# Films that contain carbon, work function and density of states near the Fermi level

The following 11 films that contain carbon are listed with their work function and density of states near the Fermi level, as calculated in VASP 6.6.1 with optB88-vdW. The crystal structures were relaxed beforehand with PBE.

```
crystal          crystal structure                     film  work function (eV)  DOS within 0.2 eV of the Fermi level (states/eV per atom)
Hf2Ta4V3C9(001)                  –  14 Å, Hf at the surface                 3.7                                                      0.475
Ti2CN(11-20)                 P-3m1                    9.0 Å                 3.8                                                      0.610
TiTaAlC(11-20)                 R3m                    6.1 Å                 3.8                                                      0.709
TaNbC(11-20)                  P3m1                    7.8 Å                 3.8                                                      0.650
Mo2C(001)                     Pbcn                   10.4 Å                 4.0                                                      0.761
Ta4Nb2V3C9(001)                  –  14 Å, Nb at the surface                 4.1                                                      0.595
ZrHf2C3(10-10)               P-3m1                    8.6 Å                 4.2                                                      0.653
Ta2VC3(001)                      –  14 Å, Ta at the surface                 4.4                                                      0.608
Ge3C(11-20)                   P3m1                    3.6 Å                 4.5                                                      0.183
Nb2SiC(110)                 P4/mmm                    7.3 Å                 4.6                                                      0.630
Ta4V3Mo2C9(001)                  –  14 Å, Mo at the surface                 4.6                                                      0.509
```

Density of states near the Fermi level and work function show no clear relation in this table.